### Calculated band gap, effective hole mass and effective electron mass for crystals that contain indium

We calculated the band gap, effective hole mass and effective electron mass of 10 crystals that contain indium with PBEsol, using VASP, and list them in the table. The crystal structures had been relaxed beforehand with a different method, LDA. Unlike the other columns, the mean atomic mass is not calculated but taken from the chemical formula.

```
crystal        structure  band gap (eV)  hole mass (mₑ)  electron mass (mₑ)  mean atomic mass (u)
AlGaInAs3           P3m1          0.307             0.1               0.036                    73
AlGa4In3As8           Pm          0.314             0.1               0.026                    78
In4SeS5               C2          0.364             0.7               0.068                    70
In4AsP3             Amm2          0.419             0.1               0.036                    78
Al3Ga2In3As8          Pm          0.702             0.1               0.056                    73
InPb2SbO6         P4/mmm          0.702             0.6               0.327                    75
Al4GaIn3As8         Amm2          0.898             0.1               0.073                    70
ScInCdO4             R3m          1.322             2.0               0.245                    48
Cs2In2Br3F3          R3m          2.359             1.2               0.598                    79
ZrHfIn4Si2O14         Cm          2.923             2.6               0.423                    46
```

The largest band gap belongs to ZrHfIn4Si2O14 (2.923 eV) and the smallest to AlGaInAs3 (0.307 eV). The band gap and the effective electron mass largely go together: a larger band gap usually comes with a larger effective electron mass. One exception is Al4GaIn3As8, which has a larger band gap than InPb2SbO6 (0.898 eV against 0.702 eV) but a smaller effective electron mass (0.073 mₑ against 0.327 mₑ). A mean band gap of 0.528 eV belongs to the 5 crystals that contain arsenic, and one of 1.534 eV to all the others.